## Crystals of space group Cm: density, density of states near the Fermi level and volume per atom

I used GPAW with PBE+D3(BJ) to calculate the density, density of states near the Fermi level and volume per atom of 12 crystals of space group Cm, and the table lists the results. The mean atomic mass in the table is not a result of the calculations but follows from the chemical formula.

| crystal | density (g/cm³) | mean atomic mass (u) | DOS within 0.2 eV of the Fermi level (states/eV per atom) | volume per atom (Å³) |
|---|---|---|---|---|
| NbAsS4 | 4.11 | 49 | 0.165 | 19.958 |
| ZrSnSe2S2 | 5.03 | 72 | 0.184 | 23.751 |
| Pt2Se3S | 9.53 | 110 | 0.200 | 19.137 |
| Pt3Se5S | 9.63 | 112 | 0.201 | 19.389 |
| In2Sb2Te5Se | 6.67 | 119 | 0.255 | 29.608 |
| Bi2Sb2P3I3 | 6.20 | 114 | 0.328 | 30.378 |
| As4P3I3 | 5.05 | 77 | 0.340 | 25.414 |
| NbMoO4 | 5.93 | 42 | 0.346 | 11.792 |
| SrZrC2I2 | 5.23 | 76 | 0.350 | 24.176 |
| NbWS4 | 6.32 | 67 | 0.447 | 17.745 |
| ReMo2Se3S3 | 7.19 | 79 | 0.463 | 18.240 |
| TiMoS4 | 4.35 | 45 | 0.574 | 17.309 |

The table shows a general trend of higher mean atomic masses in crystals with higher densities. NbMoO4 does not fit this tendency: its density is higher than that of ZrSnSe2S2 (5.93 g/cm³ against 5.03 g/cm³), yet its mean atomic mass is lower (42 u against 72 u). ZrSnSe2S2 has heavier atoms than NbMoO4 but is still less dense, since each atom takes up more room (23.751 Å³ against 11.792 Å³). The density is highest for Pt3Se5S and lowest for NbAsS4, with values of 9.63 g/cm³ and 4.11 g/cm³.